Using PBE+U calculations run in VASP, the band gap on the k-point mesh, formation energy and volume per atom were determined for 15 crystals that contain yttrium. The results are shown below. Zero stands for any gap under 0.1 eV. The mean atomic mass given in the table is not a calculated result but follows directly from the chemical formula. These calculations do not settle whether every crystal listed can be made, and some of them have so far existed only on paper.

| crystal | structure | mean atomic mass (u) | gap on the k-point mesh (eV) | formation energy (eV/atom) | volume per atom (Å³) |
|---|---|---|---|---|---|
| Y2FeSbO7 | Imma | 42 | 2.3 | -2.90 | 12.5 |
| Y2FeO4 | Pbca | 43 | 3.4 | -3.23 | 13.3 |
| EuY2Ga6Ni9 | P6/mmm | 71 | 0.0 | -0.51 | 15.3 |
| Gd2Y6Rh5C12 | C2/m | 60 | 0.0 | -0.38 | 14.9 |
| Ba2YMn4O8 | Cmmm | 47 | 0.0 | -2.54 | 15.0 |
| SrYV2O6 | Pmn2_1 | 37 | 0.0 | -3.07 | 11.8 |
| Ba2Y2Mn4O11 | Cmmm | 45 | 0.1 | -2.77 | 12.8 |
| Y4CoO7 | P-1 | 44 | 2.1 | -3.50 | 13.4 |
| LiYCo6O8 | R3 | 36 | 1.2 | -1.61 | 11.1 |
| Eu3Y2Bi3 | P6_3/mcm | 158 | 0.0 | -0.77 | 33.5 |
| EuY3Pd4Ge4 | Pmmn | 95 | 0.0 | -0.92 | 20.2 |
| YVGeO5 | P-1 | 37 | 1.7 | -2.88 | 12.3 |
| K2Y2V3O10 | I4/mmm | 33 | 1.1 | -2.83 | 12.8 |
| Y4V3SnO14 | R-3m | 39 | 1.5 | -3.19 | 12.1 |
| Sr2YFe3O8 | P4/mmm | 40 | 1.5 | -2.59 | 12.8 |

Averaged over the 3 crystals that contain iron, the band gap on the k-point mesh is 2.4 eV, compared with 0.6 eV for the others. In these crystals, a larger band gap on the k-point mesh generally goes along with a lower formation energy. The trend does not hold for every pair. For LiYCo6O8 the band gap on the k-point mesh is 1.2 eV, larger than the 0.0 eV of SrYV2O6, but the formation energy of LiYCo6O8 is -1.61 eV/atom, which is higher than the -3.07 eV/atom found for SrYV2O6.